This entry lists 11 films that contain silicon together with their work function and density of states near the Fermi level, which I obtained from LDA calculations in VASP.

| crystal | crystal structure | film | work function (eV) | DOS within 0.2 eV of the Fermi level (states/eV per atom) |
|---|---|---|---|---|
| CoNiSiGe(110) | P4mm | 4.4 Å | 5.08 | 0.797 |
| Si4GeC(010) | Imm2 | 5.4 Å | 4.97 | 0.454 |
| Si2GeC(11-20) | R3m | 6.6 Å | 4.73 | 0.328 |
| Ni2SiGe(010) | Pmc2_1 | 16.8 Å | 4.70 | 0.412 |
| Ru5Si3(100) | Pbam | 5.2 Å | 4.67 | 0.983 |
| TaSi2(0001) | P6_222 | 4.4 Å | 4.57 | 0.615 |
| SiSn2C(11-20) | R3m | 7.7 Å | 4.55 | 0.328 |
| VSi2(001) | Fddd | 10.4 Å | 4.42 | 0.783 |
| ZrTiSi3Ge(100) | C2 | 8.6 Å | 4.30 | 0.457 |
| Ba3La2Si10(11-20) | – | 10 Å, La at the surface | 4.08 | 0.452 |
| Hf2Si(101) | – | 10 Å, Si at the surface | 3.74 | 0.653 |

The work function ranges from 3.74 eV for Hf2Si(101) to 5.08 eV for CoNiSiGe(110). Knowing the work function of a crystal in this table tells me little about its density of states near the Fermi level. TaSi2(0001) and SiSn2C(11-20) are almost equal in work function, at 4.57 eV and 4.55 eV. Their densities of states near the Fermi level, 0.615 states/eV per atom and 0.328 states/eV per atom, are not. The 5 crystals that contain germanium have a mean work function of 4.76 eV, the others one of 4.34 eV.